## Crystals that contain lithium compared by band gap, mean nearest-neighbour distance and minimum optical phonon frequency

Calculations with PBEsol in the unnamed plane-wave code gave the band gap, mean nearest-neighbour distance and minimum optical phonon frequency of the 11 crystals that contain lithium in this table.

| crystal | structure | band gap (eV) | mean nearest-neighbour distance (Å) | min. optical phonon at Γ (cm⁻¹) |
|---|---|---|---|---|
| LiAg3 | Cu3Au type | 0.00 | 2.8262 | 112.8 |
| LiSc2Ir | Heusler | 0.00 | 2.7988 | 152.9 |
| LiIn2Ru | Heusler | 0.00 | 2.7827 | 147.1 |
| LiIn2AgTe4 | I-4 | 0.81 | 2.7445 | 33.8 |
| LiPd2Ge | Heusler | 0.00 | 2.5928 | 130.1 |
| NaLiCu2Se2 | Immm | 0.79 | 2.3962 | −28.6 |
| LiCuS | P4_2/mmc | 0.37 | 2.3844 | 61.0 |
| Li2CdCo6Si3 | Cmmm | 0.00 | 2.3738 | 124.3 |
| Li4AsH | I4_1/a | 0.89 | 1.9739 | 70.3 |
| NaLiAl2O4 | C222_1 | 4.06 | 1.8490 | 87.1 |
| Li2BC2 | I4/mmm | 0.00 | 1.7234 | 228.7 |

The minimum optical phonon frequency ranges from −28.6 cm⁻¹ for NaLiCu2Se2 to 228.7 cm⁻¹ for Li2BC2. As a tendency, the band gap is smaller where the minimum optical phonon frequency is higher. Compare NaLiAl2O4 and NaLiCu2Se2: NaLiAl2O4 has the higher minimum optical phonon frequency (87.1 cm⁻¹, −28.6 cm⁻¹), but the larger band gap (4.06 eV, 0.79 eV).

PBEsol usually gives band gaps smaller than the measured values. The table lists imaginary phonon frequencies as negative numbers. A structure with an imaginary frequency is not stable in this form.